A table of 8 crystals that contain oxygen is given below, with the effective electron mass and minimum direct gap of each. These quantities were computed with LDA, and GPAW was used for the calculations. Before these calculations, the crystal structures had been relaxed with PBE.

\begin{tabular}{lrrr}
\hline
crystal & structure & electron mass (mₑ) & minimum direct gap (eV) \\
\hline
TaNbO5 & P2/m & 1.370 & 2.6 \\
KLaMgWO6 & F-43m & 1.110 & 2.5 \\
MgZnGe2O4 & Pm & 0.924 & 2.3 \\
Li2NbBiO6 & R-3 & 0.750 & 1.5 \\
Hf2GeO6 & C222 & 0.628 & 4.3 \\
SnSiO4 & P2\_1 & 0.579 & 2.4 \\
HfGeO4 & I-4m2 & 0.509 & 3.0 \\
YPb2BiO6 & Fm-3m & 0.318 & 1.9 \\
\hline
\end{tabular}

The smallest minimum direct gap in this set, 1.5 eV, belongs to Li2NbBiO6, and the largest minimum direct gap, 4.3 eV, belongs to Hf2GeO6. In this table, effective electron mass and minimum direct gap are not related in any clear way. For the 3 crystals that contain germanium, the minimum direct gap averages 3.2 eV. The remaining crystals average 2.2 eV.